**Calculated band gap, maximum zone-centre phonon frequency without LO shift and lattice parameter a for crystals of space group I4_1/a**

Below are 16 crystals of space group I4_1/a with their band gap, maximum zone-centre phonon frequency without LO shift and lattice parameter a, all computed at the PBEsol level using VASP 6.6.1.

```json
[
  {"crystal": "LiAlH4", "band gap (eV)": 3.570, "max. phonon at Γ, no LO shift (cm⁻¹)": 1712.36, "a (Å)": 4.507},
  {"crystal": "ZrSiO4", "band gap (eV)": 4.290, "max. phonon at Γ, no LO shift (cm⁻¹)": 875.01, "a (Å)": 4.739},
  {"crystal": "NaAlH4", "band gap (eV)": 4.357, "max. phonon at Γ, no LO shift (cm⁻¹)": 1745.62, "a (Å)": 4.928},
  {"crystal": "ZrTiO4", "band gap (eV)": 3.140, "max. phonon at Γ, no LO shift (cm⁻¹)": 759.95, "a (Å)": 4.949},
  {"crystal": "YAsO4", "band gap (eV)": 3.773, "max. phonon at Γ, no LO shift (cm⁻¹)": 800.62, "a (Å)": 4.996},
  {"crystal": "YVO4", "band gap (eV)": 2.720, "max. phonon at Γ, no LO shift (cm⁻¹)": 830.59, "a (Å)": 5.009},
  {"crystal": "ZrHfO4", "band gap (eV)": 4.226, "max. phonon at Γ, no LO shift (cm⁻¹)": 699.47, "a (Å)": 5.048},
  {"crystal": "CaSeO4", "band gap (eV)": 3.389, "max. phonon at Γ, no LO shift (cm⁻¹)": 831.22, "a (Å)": 5.054},
  {"crystal": "YNbO4", "band gap (eV)": 3.830, "max. phonon at Γ, no LO shift (cm⁻¹)": 785.23, "a (Å)": 5.170},
  {"crystal": "AgReO4", "band gap (eV)": 1.797, "max. phonon at Γ, no LO shift (cm⁻¹)": 912.68, "a (Å)": 5.340},
  {"crystal": "CaMoS4", "band gap (eV)": 0.426, "max. phonon at Γ, no LO shift (cm⁻¹)": 481.06, "a (Å)": 6.110},
  {"crystal": "SrMoS4", "band gap (eV)": 0.706, "max. phonon at Γ, no LO shift (cm⁻¹)": 488.86, "a (Å)": 6.231},
  {"crystal": "CaMoSe4", "band gap (eV)": 0.000, "max. phonon at Γ, no LO shift (cm⁻¹)": 336.26, "a (Å)": 6.368},
  {"crystal": "SrMoSe4", "band gap (eV)": 0.225, "max. phonon at Γ, no LO shift (cm⁻¹)": 348.73, "a (Å)": 6.471},
  {"crystal": "SrWSe4", "band gap (eV)": 0.569, "max. phonon at Γ, no LO shift (cm⁻¹)": 314.05, "a (Å)": 6.518},
  {"crystal": "BaMoSe4", "band gap (eV)": 0.459, "max. phonon at Γ, no LO shift (cm⁻¹)": 352.66, "a (Å)": 6.571}
]
```

Across the table, band gap and lattice parameter a mostly move in opposite directions, a larger band gap usually meaning a smaller lattice parameter a. YNbO4 runs against this trend: its band gap is larger than that of ZrTiO4 (3.830 eV against 3.140 eV), yet its lattice parameter a, at 5.170 Å, is larger than the 4.949 Å of ZrTiO4. For the 5 crystals that contain molybdenum, the mean band gap is 0.363 eV, compared with 3.242 eV for all other entries. In the series CaMoSe4 0.000 eV, SrMoSe4 0.225 eV, BaMoSe4 0.459 eV, each step down the group brings a rise in band gap.